# Films with (110) faces compared by density of states near the Fermi level and work function

The following table gathers the density of states near the Fermi level and work function of 8 films with (110) faces. All values come from calculations with PBE, carried out in VASP 6.6.1. The starting point for these calculations was a set of structures already relaxed with PBEsol.

| crystal | crystal structure | film | DOS within 0.2 eV of the Fermi level (states/eV per atom) | work function (eV) |
|---|---|---|---|---|
| TiN(110) | rock salt | 17.8 Å | 0.43 | 3.12 |
| NaPb(110) | P4/mmm | 7.1 Å | 0.67 | 3.12 |
| NbC(110) | zinc blende | 5.1 Å | 0.58 | 3.88 |
| In(110) | bcc | 15.8 Å | 0.52 | 3.90 |
| MgSc2Al(110) | Heusler | 4.9 Å | 1.48 | 3.92 |
| ScRu(110) | CsCl type | 13.4 Å | 0.82 | 4.13 |
| AlFe2Rh(110) | – | 8 Å, Rh at the surface | 1.07 | 4.59 |
| PdRh(110) | – | 8 Å, Pd at the surface | 1.77 | 5.09 |

The density of states near the Fermi level ranges from 0.43 states/eV per atom for TiN(110) up to 1.77 states/eV per atom for PdRh(110). We can see a general tendency here: where the work function is larger, the density of states near the Fermi level is mostly higher as well. In(110) is one case that doesn't fit. Its work function of 3.90 eV is larger than the 3.12 eV of NaPb(110). Its density of states near the Fermi level of 0.52 states/eV per atom is lower than the 0.67 states/eV per atom of NaPb(110). Although the work function of In(110), 3.90 eV, is close to that of MgSc2Al(110), 3.92 eV, the density of states near the Fermi level of the two is clearly different: 0.52 states/eV per atom against 1.48 states/eV per atom.